Crystals of two elements, mean nearest-neighbour distance, basal-plane Drude plasma energy and c-axis product of resistivity and mean free path

I ran PBE calculations in VASP on 6 crystals of two elements to get their mean nearest-neighbour distance, basal-plane Drude plasma energy and c-axis product of resistivity and mean free path. The table gives the results. The mean atomic mass is not a result of the calculations. It follows directly from the formula.

```
crystal	structure	mean nearest-neighbour distance (Å)	basal-plane Drude plasma energy (eV)	mean atomic mass (u)	c-axis product of resistivity and mean free path (×10⁻¹⁶ Ω m²)
AlRh	CsCl type	2.599	4.832	64.9	17.2
IrRu	P4/nmm	2.701	9.516	146.6	5.0
V3S2	R32	2.285	2.004	43.4	8.6
Zn3In2	R-3m	2.734	7.892	85.2	11.3
VW	P4/nmm	2.659	7.035	117.4	6.2
Ni2Ge3	P-3m1	2.509	6.398	67.1	7.9
```

On the whole, the mean nearest-neighbour distance is larger where the basal-plane Drude plasma energy is higher. IrRu does not fit this: its basal-plane Drude plasma energy is higher than that of Zn3In2 (9.516 eV against 7.892 eV), yet its mean nearest-neighbour distance is smaller (2.701 Å against 2.734 Å).